This page gives calculated distance to the site's neighbours and change in volume per atom for 15 point defects in crystals that contain germanium. The calculations were done in CP2K at the LDA level.

```
crystal,crystal structure,defect,mean distance to neighbours (Å),change in volume (%)
GeSnSb2,I-42d,12.5% Bi,3.123,0.69
Ge4SnTe4S,R3m,8.33% Br,2.935,-1.05
Ge2As2Te5,P-3m1,25% Si,2.861,-1.70
ZnCu2GeSe4,I-42m,25% Pb,2.820,10.04
GeSn,P3m1,"6.25% In, +1% biaxial strain in the (0001) plane",2.694,0.31
Ti4Ni4Si3Ge,Pm,12.5% Ag,2.667,2.55
CdGeAs2,I-42d,"Sn-doped, cell of 32 atoms",2.654,1.39
Si2GeSn,P-4m2,"12.5% Pb, +2.4% biaxial strain in the (001) plane",2.591,0.31
Si2Ge3Sn,P3m1,"Mg-doped, cell of 48 atoms",2.518,-0.52
Ge7Sn,P3m1,"Al-doped, cell of 32 atoms",2.421,-1.68
Si7Ge3,Imm2,7.14% Ga,2.365,0.72
Si3Ge5Sn2,R3m,"B-doped, cell of 30 atoms",2.137,-2.97
SiGe,wurtzite,"B-doped, cell of 36 atoms",2.104,-2.37
ZnGeSeC,I2_12_12_1,"25% Ga, +3% biaxial strain in the (100) plane",1.988,0.07
GeO2,rutile,6.25% Se,1.985,1.72
```

There is no clear pattern linking the distance to the site's neighbours to the change in volume per atom in this table. Of all crystals in the table, ZnCu2GeSe4 with 25% Pb has the largest change in volume per atom (10.04 %) and B-doped Si3Ge5Sn2 the smallest change in volume per atom (−2.97 %).